# Densities of states near the Fermi level of crystals that contain cobalt

The table lists densities of states near the Fermi level for 20 crystals that contain cobalt, calculated with PBE in SIESTA. All geometries come from a prior relaxation with LDA. Mean atomic mass comes from the formula, not from the calculations.

```
crystal      structure  DOS within 0.2 eV of the Fermi level (states/eV per atom)  mean atomic mass (u)
CoNiB2          P4/mmm                                                       0.49                  34.8
Al6CoCu          P-6m2                                                       0.37                  35.5
CoNi2Si6          Immm                                                       0.14                  38.3
Co2NiSi6         P-3m1                                                       0.22                  38.3
CoSi2         fluorite                                                       0.33                  38.4
Al2CoNi         P4/mmm                                                       0.55                  42.9
Co2RuSi6         P-3m1                                                       0.34                  43.0
Co2PtSi6         P-3m1                                                       0.25                  53.5
Fe2CoNi           Pmmm                                                       1.16                  57.3
Fe3Co4            R-3m                                                       1.55                  57.6
LaCo3B           Pm-3m                                                       0.70                  65.3
CoGe              C2/m                                                       0.53                  65.8
Mn2CoRu           Pmmm                                                       1.50                  67.5
NbCo6Mo         P4/mmm                                                       0.93                  67.8
GaInCo4          P-6m2                                                       1.67                  70.0
La2Co3AuSi4      P-4m2                                                       0.67                  76.4
InCoCu            P3m1                                                       0.74                  79.1
TaCoNiSi          P4mm                                                       0.68                  81.7
FeCoNi4Pt2        Pmmm                                                       1.17                  92.5
Co3Ni3Pt2        P-4m2                                                       1.20                  92.9
```

The density of states near the Fermi level ranges from 0.14 states/eV per atom for CoNi2Si6 to 1.67 states/eV per atom for GaInCo4. As a rule, the entries with higher mean atomic masses also show higher densities of states near the Fermi level. The trend breaks for TaCoNiSi and Fe3Co4. Although the mean atomic mass of TaCoNiSi is higher, at 81.7 u against 57.6 u, its density of states near the Fermi level of 0.68 states/eV per atom is lower than the 1.55 states/eV per atom of Fe3Co4. Mean density of states near the Fermi level: 1.29 states/eV per atom for the 3 entries that contain iron, 0.67 states/eV per atom for the rest.